**Films with (100) faces compared by ionisation energy, electron affinity and band gap**

The table below lists the ionisation energy, electron affinity and band gap of 12 films with (100) faces. All values were calculated with revPBE in GPAW 26.7.0. We took the structures as relaxed with PBEsol and did not relax them again.

```
crystal          crystal structure                   film  ionisation energy (eV)  electron affinity (eV)  band gap (eV)
LaBiSe2O(100)               P4/nmm                  8.2 Å                   4.836                   4.021          0.815
AlGaS3(100)                   C2/m                  7.6 Å                   6.149                   5.223          0.926
GaIn2AsP2(100)                Imm2                  8.2 Å                   5.019                   3.777          1.243
Si3GeSn2(100)                 Imm2        4.1 Å, H-capped                   4.803                   3.336          1.467
BaSrTiO4(100)                 I4mm                  9.8 Å                   3.556                   1.794          1.762
TiO2(100)                 P4_2/mnm                  6.9 Å                   7.630                   5.555          2.075
Ga2O3(100)                    C2/m                 17.9 Å                   6.884                   4.550          2.334
Li3Al2GaO6(100)               C2/m                  4.3 Å                   4.376                   2.035          2.341
SiO2(100)                   Pna2_1                 10.2 Å                   6.775                   4.258          2.517
ZrTiO4(100)                   C2/m                 12.1 Å                   7.243                   4.250          2.993
HfO2(100)                        –  7 Å, O at the surface                   5.713                   2.079          3.634
SrBrF(100)                  P4/nmm                  6.3 Å                   5.382                   1.510          3.872
```

TiO2(100) has the highest ionisation energy in the table (7.630 eV), and BaSrTiO4(100) the lowest (3.556 eV). Crystals with a larger electron affinity mostly have a higher ionisation energy as well, though this is a tendency and not a strict rule. Compare LaBiSe2O(100) with HfO2(100). Although LaBiSe2O(100) has the larger electron affinity (4.021 eV versus 2.079 eV), its ionisation energy of 4.836 eV is lower than the 5.713 eV of HfO2(100).